The table lists the change in volume per atom, distance to the site's neighbours and substitution energy of 11 zinc-doped crystals, calculated with MACE-MPA-0+D3(BJ) in MACE.

```
crystal     crystal structure                                                             defect  change in volume (%)  mean distance to neighbours (Å)  substitution energy (eV)
RbAlF4                 P4/mbm                                         Zn-doped, cell of 24 atoms                   3.8                           1.9939                       7.4
NaLi4F5                I4/mmm                                         Zn-doped, cell of 50 atoms                   0.3                           2.0688                       2.5
AlGaO3                     R3                                         Zn-doped, cell of 40 atoms                   0.3                           2.1702                       4.9
Ga3InSe2S2               P3m1                                         Zn-doped, cell of 32 atoms                  −0.9                           2.3887                       0.0
InP                     I-4m2  Zn-doped, +2% biaxial strain in the (001) plane, cell of 32 atoms                  −1.3                           2.4299                       0.0
Al4TeSeS2                P3m1                                         Zn-doped, cell of 32 atoms                  −0.5                           2.4331                       0.6
GaInSeS                  P3m1                                         Zn-doped, cell of 32 atoms                   0.7                           2.4459                       0.2
GaSe                 P6_3/mmc                                         Zn-doped, cell of 32 atoms                   1.0                           2.4585                       0.6
GaAlSb2                 P-4m2                                         Zn-doped, cell of 32 atoms                   0.0                           2.6296                       0.3
InTe                 P6_3/mmc                                         Zn-doped, cell of 32 atoms                  −0.5                           2.6681                       0.3
GaAgTe2                 I-42d                                         Zn-doped, cell of 32 atoms                  −0.6                           2.6802                      −0.2
```

The substitution energy is highest for Zn-doped RbAlF4 and lowest for Zn-doped GaAgTe2, at 7.4 eV and −0.2 eV. Where the substitution energy is higher, the change in volume per atom is mostly larger as well. Against this, Zn-doped Al4TeSeS2 has a higher substitution energy than Zn-doped GaInSeS (0.6 eV against 0.2 eV) but a smaller change in volume per atom (−0.5 % against 0.7 %). Averaged over the 4 crystals that contain aluminium, the substitution energy is 3.3 eV. Over the others it is 0.5 eV.